For 7 point defects in crystals that contain nitrogen, distance to the site's neighbours, density of states near the Fermi level and change in volume per atom were calculated with HSE06 in the unnamed code. The table sums up what came out.

```
crystal  crystal structure                                            defect  mean distance to neighbours (Å)  DOS within 0.4 eV of the Fermi level (states/eV per atom)  change in volume (%)
MoN               P6_3/mmc                         K-doped, cell of 32 atoms                           2.3475                                                      0.276                 2.235
TiN              rock salt                        Lu-doped, cell of 32 atoms                           2.2058                                                      0.272                 2.689
ZrN              rock salt                                          6.25% Li                           2.2858                                                      0.266                -0.902
ZrHfN2               P-6m2                        Ta-doped, cell of 36 atoms                           2.2243                                                      0.201                -0.764
Al3AsN2              I-4m2  20% Se, −0.75% biaxial strain in the (001) plane                           2.3931                                                      0.090                 0.997
NbN              NiAs type                        Sn-doped, cell of 36 atoms                           2.3491                                                      0.180                 1.507
Hf2TiN3             P2_1/m                                            25% Zr                           2.2643                                                      0.290                 0.345
```

Knowing the change in volume per atom of a crystal here tells you little about its density of states near the Fermi level. The largest change in volume per atom in the table belongs to Lu-doped TiN, at 2.689 %, and the smallest to ZrN with 6.25% Li, at -0.902 %.